For 12 crystals that contain gallium, the band gaps were calculated with PBE+D3 using ABINIT 10.8.3. The results are given in the table below. Prior to these calculations, the structures were relaxed with PBE. The mean atomic mass in the table was obtained from the chemical formula and was not a result of the calculations.

| crystal | structure | band gap (eV) | mean atomic mass (u) |
|---|---|---|---|
| AlGaIn2Sb4 | Pm | 0.0 | 102 |
| Ga3InAs4 | P3m1 | 0.0 | 78 |
| Ga3InP4 | P3m1 | 0.8 | 56 |
| GaAgO2 | P6_3/mmc | 0.6 | 52 |
| AlGaIn2S6 | R3 | 0.7 | 52 |
| AlGaIn2N4 | Pm | 0.8 | 48 |
| Ga3InN4 | P3m1 | 0.6 | 48 |
| GaAlP2 | R3m | 1.6 | 40 |
| Ga2O3 | R-3 | 2.4 | 37 |
| AlGaO3 | R-3 | 3.5 | 29 |
| Al2GaN3 | P3m1 | 2.8 | 28 |
| Al3GaO6 | R-3 | 4.5 | 25 |

When the crystals were compared pairwise, the one with the larger band gap usually had the lower mean atomic mass. For Ga3InP4 and Ga3InN4, the relation was reversed: Ga3InP4 had the larger band gap (0.8 eV, compared with 0.6 eV), yet its mean atomic mass (56 u) was higher than that of Ga3InN4 (48 u). The band gap showed no steady trend down the group, as the series Ga3InN4 0.6 eV, Ga3InP4 0.8 eV, Ga3InAs4 0.0 eV illustrates. Grouping the crystals showed that the 6 that contain indium had an average band gap of 0.5 eV, while the remaining ones had an average of 2.6 eV.